This table gives the density of states near the Fermi level, degree of spin polarisation near the Fermi level and maximum atomic spin moment of 10 crystals that contain iron. The figures were calculated, using AM05 within Quantum ESPRESSO. Note for reference: the atomic positions and cells were relaxed with PBE before these calculations were run. The column of mean atomic masses needs no calculation, since it comes straight from the formula.

| crystal | structure | DOS within 0.2 eV of the Fermi level (states/eV per atom) | degree of spin polarisation (%) | max. spin moment of an atom (μB) | mean atomic mass (u) |
|---|---|---|---|---|---|
| MnFePt6 | P4/mmm | 0.840 | 3 | 3.756 | 160 |
| Fe2CoNi2Pt3 | Pmm2 | 0.720 | 48 | 3.037 | 109 |
| Fe2Pd3Pt2 | I4/mmm | 1.322 | 23 | 2.931 | 117 |
| Fe2Ni3Pt2 | I4/mmm | 1.718 | 10 | 2.849 | 97 |
| Fe3Co | Cu3Au type | 1.256 | 71 | 2.621 | 57 |
| Mn3GaFe3Bi | P-6m2 | 0.931 | 11 | 2.190 | 76 |
| FeCoB2 | I-4m2 | 0.532 | 50 | 1.581 | 34 |
| Fe3CoB4 | Imm2 | 0.609 | 59 | 1.544 | 34 |
| FeSb | NiAs type | 1.012 | 45 | 1.375 | 89 |
| FeCoB2 | Pmn2_1 | 0.609 | 67 | 1.204 | 34 |

For the maximum atomic spin moment, the extremes are MnFePt6 (3.756 μB) and FeCoB2 (Pmn2_1) (1.204 μB), the former being the largest and the latter the smallest. The maximum atomic spin moment and the mean atomic mass tend to rise together: a larger maximum atomic spin moment mostly goes with a higher mean atomic mass. The trend does not hold for Fe3Co and FeSb. Although the maximum atomic spin moment of Fe3Co is larger (2.621 μB against 1.375 μB), its mean atomic mass of 57 u is lower than the 89 u of FeSb. Averaged over the 4 crystals that contain platinum, the maximum atomic spin moment is 3.143 μB. For the remaining crystals it is 1.752 μB.